# The density, formation energy and volume per atom of crystals that contain germanium from calculation

The calculations used PBEsol as implemented in VASP 6.6.1. They were carried out for 11 crystals that contain germanium. The table gives the resulting density, formation energy and volume per atom. The column of mean atomic mass was not calculated. It is derived from each formula.

```
crystal,structure,density (g/cm³),formation energy (eV/atom),volume per atom (Å³),mean atomic mass (u)
Sr6GeSnO2,Pmma,4.8,-1.5268,25.82,75
ZrTiGe2,P2/m,6.9,-0.6000,17.12,71
CoNiSiGe,P4mm,7.7,-0.3778,11.84,55
GeSn4Te3S2,I4mm,6.0,-0.2650,27.43,99
SiGe3Sn2N8,R-3m,6.5,-0.2087,10.85,43
W3Si2Ge4,Fmm2,11.5,-0.1424,14.42,100
Ge5Te3S2,I4/mmm,5.8,-0.0976,23.30,81
Ge7Sn,Pmn2_1,5.4,0.0475,24.21,78
Si3Ge4Sn3,R3m,4.8,0.1008,25.30,73
HfGe2Pb,P-4m2,7.4,0.4391,29.81,133
GeSn3C4,P-43m,6.7,0.6933,14.86,60
```

In most pairs of crystals, the one with the higher mean atomic mass also has the larger volume per atom. W3Si2Ge4 and Si3Ge4Sn3 go against this tendency. W3Si2Ge4 has the higher mean atomic mass, 100 u against 73 u. Yet its volume per atom is smaller, 14.42 Å³ against 25.30 Å³. Sorted by volume per atom, the table starts with SiGe3Sn2N8 at 10.85 Å³. It ends with HfGe2Pb at 29.81 Å³.